Calculated values of the Poisson's ratio and shear modulus follow for 11 crystals of space group Pm-3m. The method is PET-OMat-S+D3(BJ), and the program is UPET.

```
crystal	Poisson's ratio	shear modulus (GPa)
LaLu3N4	0.2167	117.5
Mg3ZnO4	0.2293	113.1
La3LuN4	0.2539	79.4
Sr4SeS3	0.2320	33.2
Sr3NCl3	0.2254	30.4
Sr4Se3S	0.2314	30.2
Sr3AsCl3	0.2352	22.6
Sr3SbCl3	0.2360	18.8
Ca3BiCl3	0.2539	18.6
K8SeS3	0.3017	8.6
K8Se3S	0.3166	7.0
```

The highest shear modulus belongs to LaLu3N4 (117.5 GPa), the lowest shear modulus to K8Se3S (7.0 GPa). Crystals with a higher shear modulus mostly have a lower Poisson's ratio. Compare La3LuN4 with Sr4Se3S: the shear modulus is 79.4 GPa and 30.2 GPa, so La3LuN4 has the higher shear modulus. The Poisson's ratio of La3LuN4 (0.2539) is nevertheless higher than that of Sr4Se3S (0.2314). For the 3 crystals that contain nitrogen, the shear modulus averages 75.8 GPa, compared with 31.5 GPa for all others.